Fermi velocity and maximum atomic spin moment computed for crystals that contain manganese

For 13 crystals that contain manganese, the Fermi velocity and maximum atomic spin moment were calculated with PBE in Quantum ESPRESSO 7.5 and are given in the table. Relaxation of the crystal structures had been carried out with PBEsol in advance.

```
crystal    structure  mean Fermi velocity (×10⁵ m/s)  max. spin moment of an atom (μB)
MnFeNiPd        P4mm                            3.68                             3.475
Mn2NCl          P3m1                            1.86                             2.529
Mn2PCl          P3m1                            1.58                             3.433
Mn2PI           R-3m                            2.56                             2.504
Mn2NCl         P-4m2                            2.31                             2.116
MnFe2Si      Heusler                            1.34                             2.398
Mn2SeS          P3m1                            1.67                             4.155
MnFePdPt        P4mm                            2.02                             3.680
MnHg       CsCl type                            4.10                             3.777
VMnAsP          P3m1                            2.29                             1.836
MnFe2Co         Immm                            2.77                             2.204
MnNi3     Cu3Au type                            2.58                             3.017
Mn2ZnNi       P4/mmm                            3.19                             3.141
```

A Fermi velocity of 4.10 ×10⁵ m/s is calculated for MnHg, the highest value in the table. The lowest, 1.34 ×10⁵ m/s, belongs to MnFe2Si. The maximum atomic spin moment and the Fermi velocity do not appear to be related in any clear way here. A similar maximum atomic spin moment does not imply a similar Fermi velocity: MnFeNiPd and Mn2PCl have 3.475 μB and 3.433 μB but 3.68 ×10⁵ m/s and 1.58 ×10⁵ m/s. A mean Fermi velocity of 3.15 ×10⁵ m/s is found for the 3 crystals that contain nickel, compared with 2.25 ×10⁵ m/s for the rest. Calculations of this kind do not establish that every crystal listed can be synthesised, and some are known only as hypothetical structures.